## Calculated surface energy, density of states near the Fermi level and mean nearest-neighbour distance for films with (111) faces

We run PBEsol calculations in VASP on 10 films with (111) faces and collect their surface energy, density of states near the Fermi level and mean nearest-neighbour distance in the table below.

```
crystal     crystal structure    film  surface energy (J/m²)  DOS within 0.2 eV of the Fermi level (states/eV per atom)  mean nearest-neighbour distance (Å)
Al3Ag(111)         Cu3Au type   4.7 Å                    0.8                                                      0.650                                 2.85
CuAu3(111)         Cu3Au type   4.6 Å                    1.0                                                      0.316                                 2.69
Pr(111)                   fcc   5.2 Å                    1.1                                                      6.800                                 3.18
Al2Au(111)       antifluorite  17.3 Å                    1.2                                                      0.415                                 2.58
LiZn(111)               Fd-3m   3.5 Å                    1.4                                                      0.274                                 2.55
MgZr3(111)         Cu3Au type   5.1 Å                    1.6                                                      1.545                                 2.93
Cu(111)                   fcc  22.6 Å                    1.6                                                      0.312                                 2.52
Rh2P(111)        antifluorite  15.8 Å                    1.8                                                      0.377                                 2.36
Nb(111)                   bcc  13.2 Å                    2.7                                                      1.263                                 2.72
TaRu3(111)         Cu3Au type   6.7 Å                    2.7                                                      1.197                                 2.65
```

When the density of states near the Fermi level goes up, the mean nearest-neighbour distance mostly goes up with it. Compare Al2Au(111) with CuAu3(111). With 0.415 states/eV per atom against 0.316 states/eV per atom, Al2Au(111) has the higher density of states near the Fermi level, yet its mean nearest-neighbour distance of 2.58 Å comes out smaller than the 2.69 Å we find for CuAu3(111). Pr(111) has the highest density of states near the Fermi level in the table, 6.800 states/eV per atom, and LiZn(111) has the lowest, 0.274 states/eV per atom.